## Calculated ionisation energy and band gap for sheets that contain chlorine

Each row is one of 15 sheets that contain chlorine. The columns give ionisation energy and band gap. Every value was calculated with r2SCAN+D3(BJ), using VASP 6.6.1.

```
crystal                    form  ionisation energy (eV)  band gap (eV)
ScCl3              single layer                    8.54            4.4
CuCl2                  4 layers                    7.09            0.7
YCl3                   2 layers                    8.65            5.4
Bi2BrClO2          single layer                    7.59            3.0
VClO                   2 layers                    5.73            0.2
CaMg2Cl6               2 layers                    8.47            6.0
GaTeCl             single layer                    6.83            2.7
AlClO                  2 layers                    8.22            6.9
BeCl2              single layer                    8.00            6.6
AgBiCl2O           single layer                    4.97            1.4
MgCd2Cl6           single layer                    8.35            4.9
CdCl2      parallel, Cl over Cl                    8.35            4.5
ZnGeCl6            single layer                    8.03            3.1
Mg3ICl5            single layer                    7.52            5.9
TiCl3                  2 layers                    5.62            0.6
```

The band gap and the ionisation energy tend to rise together. Crystals with a larger band gap mostly have a higher ionisation energy. BeCl2 and ScCl3 form an exception. BeCl2 has a larger band gap (6.6 eV against 4.4 eV). Its ionisation energy is lower all the same (8.00 eV against 8.54 eV). Of the crystals listed, 4 contain oxygen. On average, their ionisation energy is 6.63 eV. For the others it is 7.77 eV.